This memo covers 7 crystals that contain hydrogen. For each, volume per atom and density were calculated with PBE, using VASP 6.6.1.

| crystal | structure | volume per atom (Å³) | density (g/cm³) |
|---|---|---|---|
| Cu8H | Fm-3m | 11.0 | 8.6 |
| Lu3BeH3 | Pm-3m | 18.3 | 7.0 |
| Ta2H5 | I-4m2 | 9.7 | 9.0 |
| OsH2 | P1 | 10.8 | 9.9 |
| Mo3H | Pmmm | 13.5 | 8.9 |
| CsH | zinc blende | 42.8 | 2.6 |
| AlH4 | I4/mmm | 8.7 | 1.2 |

CsH has the largest volume per atom in the table, at 42.8 Å³. AlH4 has the smallest, at 8.7 Å³. No clear link between the volume per atom and the density appears in these results. Density is the mean atomic mass divided by the volume per atom. With mass in u and volume in Å³, multiply by 1.6605 to get g/cm³.